Calculations with r2SCAN-L in VASP give the mean nearest-neighbour distance and density of the 13 crystals that contain titanium listed in the table below. One column stands apart: the mean atomic mass is fixed by the formula and is not a result of the calculations.

```
crystal,structure,mean nearest-neighbour distance (Å),density (g/cm³),mean atomic mass (u)
TiAu4,I4/m,2.832,16.0,167.15
TiTa3N4,P-6m2,2.202,12.6,80.84
TiMo3N4,P-6m2,2.147,8.1,48.97
Ti2VGe6,C222,2.632,6.9,64.72
ZrTiN2,P4/mmm,2.218,6.3,41.78
Ti3SnC,Pm-3m,2.292,6.0,54.86
Ti2SiGe,Cmmm,2.599,5.3,49.11
Ti3C2N,I4/mmm,2.141,5.1,30.27
Ti2C,CdI2 type,2.117,4.5,35.91
Ti3AlN,Pm-3m,2.227,4.4,36.92
TiSi3O8,Cmmm,1.792,4.2,21.68
Ti3AlC,Pm-3m,2.255,4.2,36.52
TiO2,Fd-3m,1.810,1.8,26.62
```

On the whole, the mean atomic mass is higher where the mean nearest-neighbour distance is larger. This is a tendency, not a strict law. The tendency does not hold for Ti2SiGe and TiTa3N4. Here the crystal with the larger mean nearest-neighbour distance, Ti2SiGe (2.599 Å against 2.202 Å), has the lower mean atomic mass: 49.11 u against 80.84 u. Of all the crystals in the table, TiAu4 has the largest mean nearest-neighbour distance, 2.832 Å, and TiSi3O8 the smallest, 1.792 Å.